Point defects in crystals that contain titanium: calculated maximum shift of a host atom and outward shift of the neighbours

Below are 10 point defects in crystals that contain titanium with their maximum shift of a host atom and outward shift of the neighbours, as calculated using Quantum ESPRESSO 7.5 with PBEsol.

| crystal | crystal structure | defect | max. shift of a host atom (Å) | mean outward shift of neighbours (Å) |
|---|---|---|---|---|
| Hf3TiO8 | P-43m | Hf vacancy, cell of 23 atoms | 0.274 | 0.229 |
| Ba3TiMoO8 | R3m | Ba vacancy (6-fold site), cell of 25 atoms | 0.153 | 0.127 |
| ZrHfTi2N4 | Pmmm | N vacancy (next to 2 Hf and 4 Ti), cell of 31 atoms | 0.130 | 0.110 |
| BaTiO3 | P4mm | O vacancy (next to 2 Ti), cell of 29 atoms | 0.116 | 0.104 |
| SrTiO3 | Amm2 | Ti vacancy, cell of 29 atoms | 0.174 | 0.094 |
| TiGeO4 | I4_1/a | Ti-on-Ge antisite, cell of 24 atoms | 0.119 | 0.066 |
| BaSr2Ti3O9 | P-3m1 | Sr vacancy, cell of 29 atoms | 0.132 | 0.036 |
| TiTaWN3 | P3m1 | N vacancy (next to 3 Ta and 3 W), cell of 23 atoms | 0.030 | −0.007 |
| Ti3Al | P6_3/mmc | Ti vacancy, cell of 23 atoms | 0.114 | −0.020 |
| Ba3TiAl2O8 | Cm | O vacancy (site 8 of 8), cell of 27 atoms | 0.103 | −0.081 |

Crystals with a larger maximum shift of a host atom mostly have a larger outward shift of the neighbours as well, though not in every case. Against the tendency, the Sr vacancy in BaSr2Ti3O9 shows a larger maximum shift of a host atom than the O vacancy in BaTiO3 (0.132 Å vs. 0.116 Å), while its outward shift of the neighbours is smaller (0.036 Å vs. 0.104 Å). Of all entries, the Hf vacancy in Hf3TiO8 has the largest maximum shift of a host atom at 0.274 Å, while the N vacancy in TiTaWN3 has the smallest at 0.030 Å. Splitting the table, the 7 crystals that contain oxygen average 0.153 Å in maximum shift of a host atom, while the remaining ones average 0.091 Å.